# Crystals that contain aluminium compared by elastic constant C12 and density

For 10 crystals that contain aluminium, the table gives elastic constant C12 and density. The values come from MACE-MPA-0 calculations that I run in MACE.

```
crystal            structure  C12 (GPa)  density (g/cm³)
AlCo3             Cu3Au type      151.8            7.461
AlIn2AuSb4             P-4m2       24.5            5.942
Sc2AlGaS6                 R3       68.7            3.200
TiAlCoRh                P4mm      170.7            7.343
AlNi2Au                F-43m      171.4           10.714
NbAlSiGeO8             I-4m2      155.3            4.585
LaAl2BiO6              P-3m1      171.7            6.173
Mn3AlPt4               Im-3m      212.5           13.513
AlInP2                 P-4m2       40.1            3.601
AlGaO3      cubic perovskite       94.1            4.699
```

Of all the crystals here, Mn3AlPt4 comes out with the highest elastic constant C12 (212.5 GPa), while AlIn2AuSb4 has the lowest (24.5 GPa). The density and the elastic constant C12 mostly go together. A higher density usually comes with a higher elastic constant C12. Compare AlCo3 with LaAl2BiO6. The density is 7.461 g/cm³ for AlCo3 and 6.173 g/cm³ for LaAl2BiO6. The elastic constant C12 is 151.8 GPa and 171.7 GPa. So AlCo3 has the higher density and yet the lower elastic constant C12. I find the same kind of exception when I compare AlIn2AuSb4 with Sc2AlGaS6. With 5.942 g/cm³ against 3.200 g/cm³, AlIn2AuSb4 has the higher density, and still its elastic constant C12 is lower: 24.5 GPa, where Sc2AlGaS6 gives 68.7 GPa.